Calculated values of mean nearest-neighbour distance and density for 9 crystals of space group Cmc2_1 are collected in the table. All calculations used PET-OMat-S and were run in UPET 0.3.1.

```
crystal     mean nearest-neighbour distance (Å)  density (g/cm³)
Co3Ir                                     2.517           12.853
Bi2SiO5                                   1.918            7.547
Ga2InN3                                   2.006            6.290
TaAlO4                                    1.849            6.145
ZnCd2S3                                   2.432            4.456
Zn2CdS3                                   2.396            4.267
Mg2SbN3                                   2.030            4.223
Na2VO3                                    1.984            2.765
Na6ZnSe2S2                                2.659            2.738
```

No consistent trend links the mean nearest-neighbour distance to the density here. Na2VO3 and Na6ZnSe2S2 have nearly the same density, 2.765 g/cm³ and 2.738 g/cm³, but clearly different values of mean nearest-neighbour distance, 1.984 Å and 2.659 Å. The mean nearest-neighbour distance ranges from 1.849 Å for TaAlO4 to 2.659 Å for Na6ZnSe2S2.